Outward shift of the neighbours and maximum shift of a host atom of point defects in crystals that contain tellurium

This table gathers calculated values of outward shift of the neighbours and maximum shift of a host atom for 9 point defects in crystals that contain tellurium. The calculations used PET-OMat-S and were run in UPET.

<table>
<tr><th>crystal</th><th>crystal structure</th><th>defect</th><th>mean outward shift of neighbours (Å)</th><th>max. shift of a host atom (Å)</th></tr>
<tr><td>ReTeS</td><td>F-43m</td><td>Re vacancy, cell of 23 atoms</td><td>-0.101</td><td>0.1</td></tr>
<tr><td>NbRe3Te4S4</td><td>R3m</td><td>S-on-Re antisite, cell of 24 atoms</td><td>-0.091</td><td>0.2</td></tr>
<tr><td>SnPbTe2</td><td>R-3m</td><td>Te-on-Pb antisite, cell of 28 atoms</td><td>-0.008</td><td>0.1</td></tr>
<tr><td>Pb4TeSeS2</td><td>P2/m</td><td>Pb-on-S antisite (site 1 of 2), cell of 32 atoms</td><td>0.114</td><td>0.2</td></tr>
<tr><td>AlGaTe2</td><td>–</td><td>Ga-on-Te antisite (next to 3 Ga), sheet, cell of 36 atoms</td><td>0.139</td><td>0.2</td></tr>
<tr><td>Pb7TeSe5S</td><td>R3m</td><td>Se vacancy (site 1 of 5), cell of 41 atoms</td><td>0.189</td><td>0.2</td></tr>
<tr><td>Mg3TeO6</td><td>R-3</td><td>Te-on-Mg antisite, cell of 40 atoms</td><td>0.190</td><td>0.4</td></tr>
<tr><td>Zn2TeS</td><td>P3m1</td><td>Te-on-S antisite, cell of 36 atoms</td><td>0.219</td><td>0.2</td></tr>
<tr><td>GaTe</td><td>–</td><td>Te-on-Ga antisite, sheet, cell of 36 atoms</td><td>0.309</td><td>0.8</td></tr>
</table>

The maximum shift of a host atom and the outward shift of the neighbours broadly rise together: where the maximum shift of a host atom is larger, the outward shift of the neighbours is mostly larger. Compare the S-on-Re antisite in NbRe3Te4S4 and the Te-on-Pb antisite in SnPbTe2: the maximum shift of a host atom is larger for the S-on-Re antisite in NbRe3Te4S4 (0.2 Å against 0.1 Å), while the outward shift of the neighbours of the S-on-Re antisite in NbRe3Te4S4 is smaller (-0.091 Å against -0.008 Å). In this set, the outward shift of the neighbours spans -0.101 Å (the Re vacancy in ReTeS) to 0.309 Å (the Te-on-Ga antisite in GaTe).